Calculations with PET-OMat-S in UPET 0.3.1 were carried out for 7 crystals that contain carbon, and the resulting bulk modulus, volume per atom and shear modulus are tabulated below.

```
crystal,structure,bulk modulus (GPa),volume per atom (Å³),shear modulus (GPa)
Si3C,Fmm2,119.0,15.639,55.02
Ti3Fe6Sn2C,P-3m1,161.5,12.668,67.41
Hf2NbC3,Immm,246.8,12.111,177.63
ZrTa3C4,Pmm2,246.9,12.048,84.29
Ta3Nb3C5N,C2,262.4,12.210,135.87
ZrTaC2,R-3m,262.7,12.041,185.08
HfTa2C3,Immm,286.1,11.597,189.99
```

The volume per atom and the bulk modulus are seen to move in opposite directions in most cases, so that crystals with a larger volume per atom tend to show a lower bulk modulus. If Ta3Nb3C5N is compared with Hf2NbC3, the tendency is seen to be reversed. The volume per atom of Ta3Nb3C5N (12.210 Å³) is larger than that of Hf2NbC3 (12.111 Å³), whereas its bulk modulus (262.4 GPa) is higher than that of Hf2NbC3 (246.8 GPa). Of the crystals listed, Si3C has the largest volume per atom (15.639 Å³), while HfTa2C3 has the smallest volume per atom (11.597 Å³). The 4 crystals that contain tantalum have a mean volume per atom of 11.974 Å³, whereas the mean for the others is 13.473 Å³.